For 10 crystals that contain tantalum, the following table gives the mean nearest-neighbour distance, effective electron mass and effective hole mass as calculated with r2SCAN in VASP. The mean atomic mass is fixed by the formula, so it is not a calculated result like the rest.

```
crystal,structure,mean nearest-neighbour distance (Å),mean atomic mass (u),electron mass (mₑ),hole mass (mₑ)
TaVO5,Pmm2,1.7989,44.56,2.232,2.4
LaScTa2O8,I-4,1.9623,56.15,3.083,1.8
Ta3N5,Cmcm,1.9976,76.61,0.447,0.6
BaLi2Ta2O7,I4/mmm,2.0472,52.09,0.450,1.4
Ta4Ag2O11,R-3c,2.0517,65.62,0.505,2.1
Ca2TaBiO6,C2/m,2.0955,56.61,0.496,0.6
TaInPb2O6,I4/m,2.1360,80.62,0.319,1.0
Na2TaNbS6,R3,2.3886,51.22,0.548,1.0
YTaNi2Sn2,R3m,2.5485,104.11,0.441,0.7
TaInPt,half-Heusler,2.6971,163.62,0.231,0.3
```

Of all the crystals in the table, TaInPt has the largest mean nearest-neighbour distance at 2.6971 Å, while TaVO5 has the smallest mean nearest-neighbour distance at 1.7989 Å. On the whole, crystals with a larger effective electron mass have a smaller mean nearest-neighbour distance, though not every pair follows this. Not all crystals follow this pattern. The effective electron mass is larger for Na2TaNbS6 (0.548 mₑ) than for Ta3N5 (0.447 mₑ), whereas the mean nearest-neighbour distance of Na2TaNbS6 (2.3886 Å) is larger than that of Ta3N5 (1.9976 Å). With effective electron mass values of 0.447 mₑ and 0.441 mₑ, Ta3N5 and YTaNi2Sn2 are hard to tell apart, but their mean nearest-neighbour distance of 1.9976 Å and 2.5485 Å sets them clearly apart.